The table lists 11 crystals of three elements together with their minimum direct gaps, as calculated with r2SCAN+D4 in VASP. For the geometry, we relied on structures relaxed earlier with r2SCAN. The mean atomic mass is given by the formula of each crystal and is not an output of the calculations.

| crystal | structure | mean atomic mass (u) | minimum direct gap (eV) |
|---|---|---|---|
| Ga3Sb2As | Imm2 | 88 | 0.311 |
| ZnCd3O4 | P-43m | 58 | 0.183 |
| Lu2Si2O7 | C2/m | 47 | 5.310 |
| Ga2In3As5 | Imm2 | 86 | 0.257 |
| MgSb2O6 | P4_2/mnm | 40 | 2.020 |
| Zn5Te2Se3 | Imm2 | 82 | 1.342 |
| MgZn4O5 | I-4m2 | 37 | 1.545 |
| SrZn2N2 | P-3m1 | 49 | 0.937 |
| GaInS3 | P6_3/mmc | 56 | 0.339 |
| ZnCdO2 | I4_1/amd | 52 | 1.729 |
| Ga4AsP3 | P3m1 | 56 | 1.385 |

Of the crystals in the table, Lu2Si2O7 has the largest minimum direct gap, at 5.310 eV, and ZnCd3O4 the smallest, at 0.183 eV. As a rough rule here, the larger the minimum direct gap, the lower the mean atomic mass. Ga3Sb2As and ZnCd3O4 go against this. The minimum direct gap of Ga3Sb2As is larger (0.311 eV versus 0.183 eV), but its mean atomic mass, 88 u, is higher than the 58 u of ZnCd3O4.